Effective electron mass and band gap for crystals of four elements

This table holds calculated effective electron mass and band gap of 12 crystals of four elements. Method: LDA, program: CP2K 2026.2. Structures had been relaxed with r2SCAN before these calculations.

| crystal | electron mass (mₑ) | band gap (eV) |
|---|---|---|
| Si2GeSn3N8 (Pm) | 0.27 | 1.460 |
| Y2InCu3O6 (C2/m) | 0.72 | 1.795 |
| Al2CdS2O2 (Imma) | 0.26 | 0.940 |
| ScIn2BN4 (C2/m) | 0.14 | 0.403 |
| MgZnSn2O6 (R3) | 0.23 | 1.621 |
| ScAl2B5P8 (Cm) | 0.35 | 0.363 |
| AlIn3Cu4O8 (P2/m) | 0.49 | 0.412 |
| YSc2InN4 (Cmmm) | 0.28 | 0.663 |
| Zn2Cd4Se5S (P3m1) | 0.05 | 0.395 |
| YScInN3 (I4mm) | 0.27 | 0.537 |
| KLaSn2O6 (P4/mmm) | 0.18 | 1.093 |
| NaY2FeO6 (R-3) | 1.49 | 0.819 |

Of all crystals here, Y2InCu3O6 has the largest band gap and ScAl2B5P8 the smallest. The band gap does not follow the effective electron mass in any clear way here.

Calculations of this kind leave open whether all these crystals can be made. Some exist only on paper.